## Table of elastic constant C13, elastic constant C44 and minimum direct gap for crystals of space group P4/nmm

This table contains calculated values of elastic constant C13, elastic constant C44 and minimum direct gap for 7 crystals of space group P4/nmm. The calculations used LDA and were carried out in SIESTA 5.4.2.

| crystal | C13 (GPa) | C44 (GPa) | minimum direct gap (eV) |
|---|---|---|---|
| WO3 | 126.44 | 63.29 | 0.394 |
| LiInO2 | 86.68 | 29.42 | 1.254 |
| KLiSe | 22.11 | 15.42 | 2.742 |
| NaLiSe | 18.78 | 21.46 | 2.596 |
| RbLiSe | 18.10 | 8.22 | 2.507 |
| CsLiSe | 17.67 | 11.21 | 2.431 |
| KNaSe | 15.59 | 9.78 | 2.249 |

Elastic constant C44 ranges from 8.22 GPa for RbLiSe to 63.29 GPa for WO3. On the whole, elastic constant C44 follows elastic constant C13. Entries with a higher elastic constant C13 mostly show a higher elastic constant C44. Compare KLiSe (elastic constant C13 22.11 GPa, elastic constant C44 15.42 GPa) with NaLiSe (elastic constant C13 18.78 GPa, elastic constant C44 21.46 GPa). Here the crystal with the higher elastic constant C13 has the lower elastic constant C44. Going down the group in the series NaLiSe 21.46 GPa, KLiSe 15.42 GPa, RbLiSe 8.22 GPa, CsLiSe 11.21 GPa, the elastic constant C44 shows no consistent direction of change.